**Table of volume per atom, density and estimated Vickers hardness: crystals that contain arsenic**

Below are the volume per atom, density and estimated Vickers hardness for 9 crystals that contain arsenic. All values are my own calculations, done with LDA in VASP.

| crystal | structure | volume per atom (Å³) | density (g/cm³) | estimated Vickers hardness (GPa) |
|---|---|---|---|---|
| B4AsN3 | P-43m | 7.53 | 4.42 | 37.3 |
| AlBAs2 | R3m | 17.83 | 4.37 | 9.3 |
| Al4AsP3 | Amm2 | 20.71 | 2.76 | 6.9 |
| Ga3As2P | I-4m2 | 21.23 | 5.08 | 7.4 |
| Al3SbAsP | Imm2 | 23.59 | 3.62 | 5.7 |
| Al2GaSbAs2 | P3m1 | 24.42 | 4.48 | 5.4 |
| AlGaIn2As4 | Pmm2 | 24.76 | 5.25 | 5.2 |
| Al2SbAs | P3m1 | 25.53 | 4.08 | 5.0 |
| In3AsP2 | P6_3mc | 25.66 | 5.19 | 4.7 |

As a rule in this table, a larger volume per atom goes together with a lower estimated Vickers hardness. Ga3As2P and Al4AsP3 go against this. Ga3As2P has the larger volume per atom of the two, 21.23 Å³ compared with 20.71 Å³, but its estimated Vickers hardness, 7.4 GPa, is higher than the 6.9 GPa of Al4AsP3.